Calculated maximum zone-centre phonon frequency without LO shift, elastic constant C33 and Poisson's ratio for crystals of space group R3m that contain carbon

Below are 12 crystals of space group R3m that contain carbon. We calculated their maximum zone-centre phonon frequency without LO shift, elastic constant C33 and Poisson's ratio with SevenNet-0, using SevenNet.

<table>
<tr><th>crystal</th><th>max. phonon at Γ, no LO shift (cm⁻¹)</th><th>C33 (GPa)</th><th>Poisson's ratio</th></tr>
<tr><td>ZrHfSeC</td><td>430.58</td><td>300.5</td><td>0.287</td></tr>
<tr><td>HfTaSiC</td><td>510.37</td><td>253.7</td><td>0.324</td></tr>
<tr><td>ZrTaSiC</td><td>517.58</td><td>249.2</td><td>0.323</td></tr>
<tr><td>Si8Ge5C</td><td>540.75</td><td>145.0</td><td>0.310</td></tr>
<tr><td>TiNb3CN3</td><td>544.50</td><td>340.5</td><td>0.361</td></tr>
<tr><td>ZrTaC</td><td>563.69</td><td>280.9</td><td>0.376</td></tr>
<tr><td>Hf4TiCN4</td><td>563.80</td><td>370.4</td><td>0.320</td></tr>
<tr><td>TaNbC</td><td>563.98</td><td>357.2</td><td>0.371</td></tr>
<tr><td>ZrHf2CN</td><td>576.90</td><td>252.1</td><td>0.359</td></tr>
<tr><td>TiTaSiC</td><td>596.12</td><td>278.5</td><td>0.330</td></tr>
<tr><td>HfTiC2</td><td>609.66</td><td>193.2</td><td>0.411</td></tr>
<tr><td>HfTaVC2</td><td>670.60</td><td>316.8</td><td>0.368</td></tr>
</table>

- The Poisson's ratio spans from 0.287 for ZrHfSeC to 0.411 for HfTiC2.
- Crystals with a higher Poisson's ratio tend to have a higher maximum zone-centre phonon frequency without LO shift as well.
- Take ZrTaC and TiTaSiC. The Poisson's ratio of ZrTaC is higher (0.376 vs. 0.330), but its maximum zone-centre phonon frequency without LO shift is lower (563.69 cm⁻¹ vs. 596.12 cm⁻¹). This goes against the trend.
- HfTaSiC and Si8Ge5C are also an exception. HfTaSiC has the higher Poisson's ratio (0.324 against 0.310). But its maximum zone-centre phonon frequency without LO shift is lower: 510.37 cm⁻¹ against 540.75 cm⁻¹.
- The mean Poisson's ratio is 0.322 for the 4 crystals that contain silicon. It is 0.357 for the remaining crystals.

Keep in mind that some of these crystals exist only on paper. Calculations like these cannot tell whether all of them can be made.